# Point defects in crystals that contain tin: calculated defect formation energy and maximum shift of a host atom

The table below lists the defect formation energy and maximum shift of a host atom of 15 point defects in crystals that contain tin, all calculated with PET-OMat-S in UPET.

```
crystal    crystal structure                                                defect  defect formation energy (eV)  max. shift of a host atom (Å)
Ge4SnC                  P3m1                           C vacancy, cell of 23 atoms                         −2.37                           1.37
Si3Ge3SnC               Pmm2                   Ge-on-Sn antisite, cell of 32 atoms                         −0.50                           0.14
Si3Ge4Sn               P-43m                   Sn-on-Si antisite, cell of 32 atoms                          0.09                           0.19
Ge3Sn                   P3m1     Sn-on-Ge antisite (site 2 of 6), cell of 32 atoms                          0.20                           0.14
SiGe4Sn3                P3m1                     Sn interstitial, cell of 33 atoms                          0.97                           2.00
Si5Ge4Sn3               P3m1            Si vacancy (site 2 of 5), cell of 35 atoms                          1.04                           2.09
Sn3Se5S                    –     Se vacancy (site 1 of 5), sheet, cell of 26 atoms                          1.13                           0.55
InCo3SnS2               R-3m                    S-on-In antisite, cell of 28 atoms                          1.18                           0.32
SiSn                      Cm                     Sn interstitial, cell of 25 atoms                          1.62                           2.52
SnPbTe2               P4/nmm  Te vacancy (next to 5 Pb and 1 Sn), cell of 31 atoms                          1.80                           0.54
Co3Ag3Sn2               R-3m                          Sn vacancy, cell of 31 atoms                          1.87                           0.45
Ge7Sn3                   R3m            Ge vacancy (site 2 of 7), cell of 29 atoms                          2.16                           0.45
Si5GeSn2                  Cm                     Si interstitial, cell of 33 atoms                          2.60                           1.87
Si13Sn                   R3m                     Si interstitial, cell of 43 atoms                          2.66                           1.38
Al2SnPbO6                 R3                          Sn vacancy, cell of 39 atoms                          4.86                           0.41
```

Across this set, knowing the defect formation energy of a crystal says little about its maximum shift of a host atom.